# Calculated band gaps for crystals that contain oxygen

The rows hold 12 crystals that contain oxygen. Their band gaps are calculated values, obtained with PBE0 in the unnamed code. All crystal structures had been relaxed with PBEsol before these calculations. The mean atomic mass was not computed. It is read off the chemical formula.

```
crystal     structure  mean atomic mass (u)  band gap (eV)
MgZnO2             Cm                  30.4          4.377
MgZn3O4         Pm-3m                  35.6          3.721
LuV4AgO12         P-1                  37.7          3.437
Zr2TiGe3O9       Amm2                  39.5          4.222
ScZnInO4          R3m                  41.3          4.200
Sr3Zr2TiO9       Cmmm                  42.5          4.877
LaAlO3           Imma                  42.8          6.000
Sc2ZrPbO6      P4/mmm                  48.4          2.531
Sr2MnPbO6       P-3m1                  53.3          3.272
ZrHfO4         P4/mmm                  55.6          5.739
Hf2TiO6         P-3m1                  55.6          4.224
SrHfTiPbO6       Pmmm                  61.7          4.310
```

The largest band gap belongs to LaAlO3 (6.000 eV), and the smallest band gap to Sc2ZrPbO6 (2.531 eV). Here the band gap of a crystal does not help to predict its mean atomic mass.